I ran PET-OMAD-S calculations in UPET for 9 crystals of 5 elements and collected their mean nearest-neighbour distance and Debye temperature in the table below.

| crystal | structure | mean nearest-neighbour distance (Å) | elastic Debye temperature (K) |
|---|---|---|---|
| Cd2Cu4Sn2Te7S | Cm | 2.5269 | 187.51 |
| AlGaIn2AsP3 | Cm | 2.4172 | 320.01 |
| ZnCd3TeSe2S | Amm2 | 2.5530 | 194.87 |
| ZnHgSiSe2S2 | C2 | 2.2843 | 229.30 |
| AlGaIn4Sb2P4 | Cm | 2.4687 | 271.44 |
| AlGaIn4As2P4 | Cm | 2.4538 | 297.74 |
| AlGa2InSbAs3 | Cm | 2.4946 | 274.97 |
| Y2ScAl8InN12 | Cm | 1.9375 | 633.82 |
| Y2Sc4AlGaN8 | Fmmm | 2.1811 | 716.83 |

Of all entries, ZnCd3TeSe2S comes out with the largest mean nearest-neighbour distance (2.5530 Å). The smallest mean nearest-neighbour distance is that of Y2ScAl8InN12, at 1.9375 Å. As a rule in this table, a larger mean nearest-neighbour distance goes together with a lower Debye temperature. I note AlGaIn4As2P4 against ZnHgSiSe2S2 as an exception: the mean nearest-neighbour distance is 2.4538 Å vs. 2.2843 Å, so the mean nearest-neighbour distance of AlGaIn4As2P4 is larger, while its Debye temperature, 297.74 K, is higher than the 229.30 K I get for ZnHgSiSe2S2.